### Band gaps across crystals that contain gallium

Take 18 crystals that contain gallium. Their band gaps were worked out with mBJ in VASP 6.6.1, and that is what the table shows. The geometries used here come from an earlier relaxation with LDA. The mean atomic mass column is different from the others, since it comes straight from the formula rather than from any calculation.

```
crystal,structure,band gap (eV),mean atomic mass (u)
LiGaO2,R-3m,6.547,27
AlGa3Sb4,Amm2,1.065,90
InGaZnO4,R3m,2.968,45
GaIn2N3,P3m1,1.195,57
Al2GaInO6,R3,5.282,33
AlGa6InAs8,I-42m,1.701,72
Ba2ScGaO4F2,I4/mmm,4.989,49
Zn2AlGa2InO8,Pm,3.239,39
Ga3InAs4,P-4m2,1.342,78
LiGaO2,P4/mmm,3.587,27
GaIn3N4,Cm,1.204,59
GaCuO2,P6_3/mmc,1.510,41
GaAs,Pa-3,0.191,72
AlGaO3,R3c,6.178,29
Lu2ScGaO6,P-6m2,4.246,56
Al5GaN6,P31m,5.097,24
Ga2Te3,Cc,1.098,104
ScGa2InO6,R3,5.057,40
```

Looking across the table, a larger band gap tends to come with a lower mean atomic mass. Compare Ba2ScGaO4F2 with Zn2AlGa2InO8. The band gap is larger for Ba2ScGaO4F2 (4.989 eV against 3.239 eV), but the mean atomic mass of Ba2ScGaO4F2 is higher (49 u against 39 u). The mean band gap is 4.360 eV for the 10 crystals that contain oxygen and 1.612 eV for all the rest.